The table lists the Debye temperature and Young's modulus of 15 crystals of space group C2, calculated with MACE-MPA-0+D3(BJ) in MACE.

```
crystal	elastic Debye temperature (K)	Young's modulus (GPa)
TiSi2SnO8	217	20.83
SiGeSn2O8	239	29.61
AlGaP2Se8	198	34.31
AlGaP2S8	312	46.62
LiCuAg6O4	226	56.24
AlGaCu2Te2Se2	235	60.07
MgSc3HfIn3O12	320	74.69
Ge2CO6	465	104.47
CdGe2SnO7	389	113.72
ZnCdP2O7	460	118.39
Ge3SnO7	419	122.14
Lu4SO5	314	129.10
GeC3O8	704	168.30
LuInSi2O7	494	172.01
SiGe3Sn2N8	510	189.00
```

The Young's modulus ranges from 20.83 GPa for TiSi2SnO8 to 189.00 GPa for SiGe3Sn2N8. As a tendency, the Young's modulus grows with the Debye temperature across these crystals. Compare Ge2CO6 and Lu4SO5: the Debye temperature is 465 K for Ge2CO6 and 314 K for Lu4SO5, yet the Young's modulus of Ge2CO6, 104.47 GPa, is lower than that of Lu4SO5, 129.10 GPa. A further exception is SiGeSn2O8, which has a higher Debye temperature than LiCuAg6O4 (239 K against 226 K) but a lower Young's modulus (29.61 GPa against 56.24 GPa). With 312 K and 314 K, the Debye temperature of AlGaP2S8 and Lu4SO5 is almost equal. Their Young's modulus differs clearly, 46.62 GPa for AlGaP2S8 and 129.10 GPa for Lu4SO5.